## Crystals that contain oxygen: formation energy, minimum direct gap and mean nearest-neighbour distance

The following table contains formation energy, minimum direct gap and mean nearest-neighbour distance for 10 crystals that contain oxygen. The values were calculated with VASP at the r2SCAN level.

| crystal | structure | formation energy (eV/atom) | minimum direct gap (eV) | mean nearest-neighbour distance (Å) |
|---|---|---|---|---|
| In2TeO | Ima2 | −0.672 | 1.133 | 2.394 |
| Ba2WPbO6 | I4/m | −2.579 | 2.356 | 2.148 |
| HfTiSn2O6 | Fm-3m | −2.516 | 2.164 | 2.141 |
| La2MgO4 | I4/mmm | −3.511 | 3.001 | 2.132 |
| LuGaO3 | Pnma | −3.003 | 4.626 | 2.022 |
| Zr3TiO8 | Amm2 | −3.613 | 3.303 | 2.007 |
| ZrGeO4 | P-4m2 | −2.536 | 1.683 | 1.944 |
| Mg6TeSeO12 | R-3 | −2.283 | 3.645 | 1.904 |
| TiSi3O8 | Pmmm | −2.954 | 1.489 | 1.785 |
| CsKGeH6O6 | R3 | −1.423 | 4.672 | 1.275 |

The highest formation energy in the table is found for In2TeO (−0.672 eV/atom), the lowest for Zr3TiO8 (−3.613 eV/atom). No clear relation between the formation energy and the minimum direct gap is apparent in this table. The formation energy of LuGaO3 (−3.003 eV/atom) is nearly the same as that of TiSi3O8 (−2.954 eV/atom), but the minimum direct gap differs clearly: 4.626 eV against 1.489 eV.